For this table we calculated the minimum direct gap, formation energy and effective hole mass of 8 crystals that contain phosphorus, using PBEsol+D3 as implemented in GPAW.

| crystal | minimum direct gap (eV) | formation energy (eV/atom) | hole mass (mₑ) |
|---|---|---|---|
| AlIn2Sb2P (I-4m2) | 0.3 | -0.1114 | 0.08 |
| Ga3AsP2 (P3m1) | 1.2 | -0.3554 | 0.16 |
| AlGa2As2P (Imm2) | 1.3 | -0.3807 | 0.18 |
| AlGaAsP (R3m) | 1.2 | -0.4055 | 0.23 |
| CsNa2P (Heusler) | 1.1 | -0.2349 | 0.29 |
| Al3AsP2 (P3m1) | 2.4 | -0.5185 | 0.31 |
| Al2PBr (R3m) | 0.8 | -0.2540 | 0.35 |
| Ga2PBr (R3m) | 1.3 | -0.2955 | 0.48 |

There is a general trend in the table for the minimum direct gap to be smaller where the formation energy is higher. One exception is Ga2PBr. Its formation energy is higher than that of AlGaAsP (-0.2955 eV/atom against -0.4055 eV/atom), yet its minimum direct gap is larger (1.3 eV against 1.2 eV). Of the crystals in the table, 4 contain arsenic. Their mean minimum direct gap is 1.5 eV, while the rest average 0.9 eV.